Listed here are 11 crystals of three elements and their volume per atom and band gap, each value calculated by CP2K with revPBE+D3(BJ).

```
crystal   structure  volume per atom (Å³)  band gap (eV)
Mg3ZnO4        R-3m                 9.562          3.241
MgZnO2       P4/mmm                 9.682          1.630
Zn3N2O8      P2_1/c                10.111          2.963
ZnGa2O4      spinel                10.671          2.469
Zn3Sb2O8     P2_1/c                13.399          0.947
SrSeO4        F-43m                18.103          3.030
LiGaS2          R3m                18.981          0.939
Sn2SeS3      Pmc2_1                22.577          0.413
SbSeS          C2/m                23.509          0.554
Ga3InAs4      P-43m                23.939          0.190
BaSbBr         Fmmm                37.118          0.000
```

Crystals with a larger volume per atom mostly have a smaller band gap, with some exceptions. Compare SrSeO4 and MgZnO2. SrSeO4 has a larger volume per atom (18.103 Å³ vs 9.682 Å³), but its band gap is larger: 3.030 eV vs 1.630 eV. Volume per atom is almost the same for Mg3ZnO4 and MgZnO2, 9.562 Å³ and 9.682 Å³, while band gap differs clearly: 3.241 eV against 1.630 eV.